**Crystals that contain titanium: calculated mean nearest-neighbour distance, density and formation energy**

This table collects calculated mean nearest-neighbour distance, density and formation energy for 13 crystals that contain titanium, obtained with r2SCAN in VASP.

| crystal | structure | mean nearest-neighbour distance (Å) | density (g/cm³) | formation energy (eV/atom) |
|---|---|---|---|---|
| TiAlAu2 | Heusler | 2.776 | 11.82 | −0.47 |
| Ti5Al10Ru | P4mm | 2.744 | 4.10 | −0.49 |
| TiMo2 | CdI2 type | 2.694 | 8.41 | −0.12 |
| ZrHfTi2Si6Ge2 | C2 | 2.608 | 6.02 | −0.45 |
| HfTiSe4 | Cmmm | 2.557 | 6.16 | −1.27 |
| TiPtN2 | R-3m | 2.148 | 10.68 | −0.21 |
| TiVWN3 | Imm2 | 2.064 | 9.45 | −1.03 |
| Ti2AlAuO6 | P4/mmm | 2.026 | 6.26 | −2.06 |
| Ca2TiPbO6 | Amm2 | 2.004 | 5.21 | −2.56 |
| ThTi2O6 | C2/m | 1.943 | 6.04 | −3.67 |
| TiNiO3 | R3c | 1.896 | 5.13 | −2.51 |
| Ti2SnO6 | C222 | 1.822 | 2.74 | −2.61 |
| Ti2CO6 | C222 | 1.568 | 2.49 | −2.48 |

Most crystals with a larger mean nearest-neighbour distance also show a higher formation energy, although the pattern is not strict. Ti5Al10Ru has a larger mean nearest-neighbour distance than TiPtN2 (2.744 Å against 2.148 Å), yet its formation energy is lower: −0.49 eV/atom against −0.21 eV/atom.